**Results for crystals that contain ruthenium: mean nearest-neighbour distance, formation energy and density**

The mean nearest-neighbour distance, formation energy and density shown here for 17 crystals that contain ruthenium come from r2SCAN calculations run in the unnamed code. The mean atomic mass column comes straight from the chemical formula, not from the calculations.

| crystal | structure | mean atomic mass (u) | mean nearest-neighbour distance (Å) | formation energy (eV/atom) | density (g/cm³) |
|---|---|---|---|---|---|
| Ga3RuC4 | Immm | 44.8 | 1.8145 | 0.74 | 6.3 |
| LuRuB4 | Pbam | 53.2 | 1.9608 | -0.70 | 9.0 |
| Sc2Cu3Ru3C2 | P-4m2 | 60.8 | 2.1450 | -0.12 | 7.8 |
| Sc2Pd3Ru3C2 | P-4m2 | 73.6 | 2.2151 | -0.29 | 8.8 |
| Ni3RuSiGe | Pmn2_1 | 63.0 | 2.3275 | -0.37 | 8.9 |
| V2CoRuGe2 | Pmn2_1 | 67.9 | 2.4302 | -0.21 | 8.3 |
| Al6CoNiRu | Imm2 | 42.3 | 2.4445 | -0.32 | 4.5 |
| Ru2AsTe | Pmm2 | 101.2 | 2.5211 | 0.08 | 9.3 |
| TiPtRu3Si5 | P4mm | 68.7 | 2.5478 | -0.52 | 8.6 |
| Ni2Ir3Ru | P3m1 | 132.5 | 2.5511 | 0.07 | 16.9 |
| TaAl3Ru2 | P4mm | 77.3 | 2.5773 | -0.61 | 8.9 |
| TiNb3Ru5Mo | Pm | 92.8 | 2.6128 | -0.30 | 10.1 |
| AlRu5 | P-6m2 | 88.7 | 2.6208 | -0.13 | 10.9 |
| AlRu2Mo | Heusler | 81.3 | 2.6328 | -0.36 | 9.6 |
| Nb3AlRu8 | R3m | 92.9 | 2.6494 | -0.03 | 10.1 |
| In3Ru2Pb | Pmna | 125.6 | 2.7635 | 0.00 | 9.6 |
| HfRu | CsCl type | 139.8 | 2.7986 | -0.87 | 13.8 |

Among these, Ni2Ir3Ru has the highest density (16.9 g/cm³) and Al6CoNiRu has the lowest density (4.5 g/cm³). In most cases, the crystals with a higher mean atomic mass also show a higher density. Compare TiPtRu3Si5 with LuRuB4. Although the mean atomic mass of TiPtRu3Si5 is higher (68.7 u against 53.2 u), its density is lower, at 8.6 g/cm³ against 9.0 g/cm³. The density of TiPtRu3Si5 is lower than that of LuRuB4, even though its atoms are heavier. The reason is that they take up more room: 13.2 Å³ per atom against 9.8 Å³. Since density is the mean atomic mass divided by the volume per atom, the extra volume more than cancels the extra mass. A further case is In3Ru2Pb compared with AlRu5. With 125.6 u against 88.7 u, the mean atomic mass of In3Ru2Pb is higher, yet its density is lower: 9.6 g/cm³ for In3Ru2Pb and 10.9 g/cm³ for AlRu5. Although its atoms are heavier, In3Ru2Pb is less dense than AlRu5. This comes down to volume per atom, which is 21.7 Å³ for In3Ru2Pb and 13.6 Å³ for AlRu5. Density is mean atomic mass over volume per atom, and here the difference in volume outweighs the difference in mass.